Below are 15 crystals of space group Pm that contain silicon with their lattice parameter b and density of states near the Fermi level, as calculated using CP2K with PBE.

```
crystal,b (Å),DOS within 0.2 eV of the Fermi level (states/eV per atom)
Ti2V2PdSi3,3.6254,0.76
Pd3PtSi4,3.5447,0.29
Co2Pt2Si3Ge,3.4856,0.20
HfNiIr2Si4,3.7552,0.51
Hf2TaNiSi4,3.7652,0.45
HfTi3Si3Ge,3.7087,0.31
NiPd3Si2Ge2,3.4919,0.28
TaNiSiGe,2.9788,0.45
Ti3CoSi4,3.6787,0.58
Ni2PdSi4Ge,3.5815,0.36
TiTaSiGe,3.7590,0.56
ZrTiSiGe,3.7838,0.29
ZrPt3Si2Ge2,3.7855,0.51
ZrHf3Si4,3.7918,0.22
Pd2Pt2Si3Ge,3.6120,0.26
```

Of all entries, ZrHf3Si4 has the largest lattice parameter b at 3.7918 Å, while TaNiSiGe has the smallest at 2.9788 Å. There is no evident trend linking density of states near the Fermi level to lattice parameter b in the data below.